Calculated values of defect formation energy, gap between filled and empty levels, maximum shift of a host atom and outward shift of the neighbours are given below for 8 sulfur vacancies. All calculations used PBE+D3(BJ) and were run in VASP 6.6.1.

```
crystal,crystal structure,defect,defect formation energy (eV),gap between filled and empty levels (eV),max. shift of a host atom (Å),mean outward shift of neighbours (Å)
WMo3Se2S6,Cm,"S vacancy (site 5 of 6), cell of 23 atoms",3.35,0.091,0.051,-0.03
ZrSn3S8,C2/m,"S vacancy (site 1 of 4), cell of 23 atoms",1.78,0.000,0.629,0.02
WMoSeS3,P3m1,"S vacancy (site 4 of 6), cell of 35 atoms",3.32,0.179,0.067,0.00
GaIn3Se2S2,R3m,"S vacancy (site 2 of 2), cell of 31 atoms",2.55,0.470,0.230,-0.23
W4SeS7,P3m1,"S vacancy (site 5 of 7), cell of 47 atoms",3.53,0.449,0.050,-0.05
WMoTeS3,P3m1,"S vacancy (site 1 of 3), cell of 23 atoms",3.59,0.000,0.042,-0.01
CrWSe2S2,P3m1,"S vacancy (next to 3 W), cell of 23 atoms",3.41,0.134,0.061,-0.05
SiSnSe2S2,Pm,"S vacancy (next to 1 Si and 2 Sn), cell of 23 atoms",1.61,0.387,0.709,0.04
```

At the top of the range for defect formation energy is the S vacancy in WMoTeS3, with 3.59 eV. At the bottom is the S vacancy in SiSnSe2S2, with 1.61 eV. On the whole, crystals with a larger maximum shift of a host atom have a lower defect formation energy. This does not hold for every pair. The S vacancy in CrWSe2S2 has the larger maximum shift of a host atom (0.061 Å against 0.051 Å for the S vacancy in WMo3Se2S6), yet its defect formation energy is higher: 3.41 eV against 3.35 eV. Only neutral defects are considered. Their energies assume exchange of atoms with the pure elements.